Below, the effective electron mass and minimum direct gap of 12 crystals that contain molybdenum are shown. These values were obtained from r2SCAN calculations in VASP 6.6.1. The crystal structures were relaxed beforehand with PBEsol. This is a different method. Unlike the other columns, the mean atomic mass is taken from the formula. No calculation is needed for it.

\begin{tabular}{lrrr}
\hline
crystal & mean atomic mass (u) & electron mass (mₑ) & minimum direct gap (eV) \\
\hline
WMoO6 (P42\_12) & 47 & 0.2 & 0.75 \\
WMoS6 (P2\_1) & 59 & 0.7 & 1.19 \\
MoTe2O9 (Cmmm) & 41 & 0.4 & 1.96 \\
CrMoO6 (Amm2) & 30 & 0.9 & 2.22 \\
Ba2ZnMoO6 (Fm-3m) & 53 & 1.5 & 2.73 \\
BaMo2Se2O11 (Cmc2\_1) & 41 & 2.2 & 2.82 \\
MoPbO4 (I4\_1/a) & 61 & 1.0 & 3.00 \\
BaCdWMoO8 (I-4) & 55 & 0.9 & 3.19 \\
NaLaMoO5 (P4/nmm) & 42 & 7.8 & 3.48 \\
BaMgWMoO8 (I-4) & 47 & 1.7 & 3.70 \\
SrMoO4 (I4\_1/a) & 41 & 2.5 & 4.10 \\
BaSrWMoO8 (I-4) & 53 & 2.4 & 4.49 \\
\hline
\end{tabular}

At the top of the range in minimum direct gap stands BaSrWMoO8, with 4.49 eV. At the bottom stands WMoO6, with 0.75 eV. In most cases, a larger minimum direct gap goes with a larger effective electron mass. Exceptions may occur. One exception is BaCdWMoO8 compared with Ba2ZnMoO6: BaCdWMoO8 has the larger minimum direct gap of the two (3.19 eV against 2.73 eV), yet its effective electron mass is smaller (0.9 mₑ against 1.5 mₑ). The tendency is likewise broken by BaSrWMoO8 and NaLaMoO5. For BaSrWMoO8, a minimum direct gap of 4.49 eV is obtained. For NaLaMoO5, 3.48 eV is obtained. So BaSrWMoO8 has the larger minimum direct gap. Its effective electron mass of 2.4 mₑ is still smaller than that of NaLaMoO5 (7.8 mₑ). If only the 5 crystals that contain barium are taken, the mean minimum direct gap is 3.39 eV. For the others, the mean is 2.39 eV.